We calculated the gap between filled and empty levels and change in volume per atom of 8 nickel-doped crystals with PBEsol as implemented in VASP, and the table that follows reports the values obtained.

```
crystal     crystal structure                                                               defect  gap between filled and empty levels (eV)  change in volume (%)
NbCoSn                  I-4m2  Ni-doped, −1.5% biaxial strain in the (001) plane, cell of 24 atoms                                       0.0                   0.2
CrFeO3                    R-3                                           Ni-doped, cell of 40 atoms                                       0.0                  -0.3
ZnCu2GeTe4              I-42m                                           Ni-doped, cell of 32 atoms                                       0.0                  -0.6
Ba2HfTiO6                Amm2                                           Ni-doped, cell of 40 atoms                                       0.7                  -0.9
BaFe2S4                P6_322                                           Ni-doped, cell of 28 atoms                                       0.2                  -1.2
Ba2ZrTiO6               Fm-3m                                           Ni-doped, cell of 40 atoms                                       0.4                  -1.3
Sr2HfTiO6                I4/m                                           Ni-doped, cell of 40 atoms                                       0.7                  -1.5
ZrO2                   P2_1/c                                           Ni-doped, cell of 24 atoms                                       0.9                  -2.3
```

At the upper end of the change in volume per atom values stands Ni-doped NbCoSn with 0.2 %, and at the lower end stands Ni-doped ZrO2 with -2.3 %. On the whole, the gap between filled and empty levels is smaller where the change in volume per atom is larger, even if not every pair of crystals follows this pattern. An exception to the trend appears when Ni-doped Ba2HfTiO6 is compared with Ni-doped Ba2ZrTiO6. The change in volume per atom of Ni-doped Ba2HfTiO6, -0.9 %, is larger than that of Ni-doped Ba2ZrTiO6, -1.3 %, and still its gap between filled and empty levels is larger, 0.7 eV against 0.4 eV. For the 5 crystals that contain oxygen, the mean change in volume per atom is -1.3 %, and for all other crystals in the table it is -0.5 %.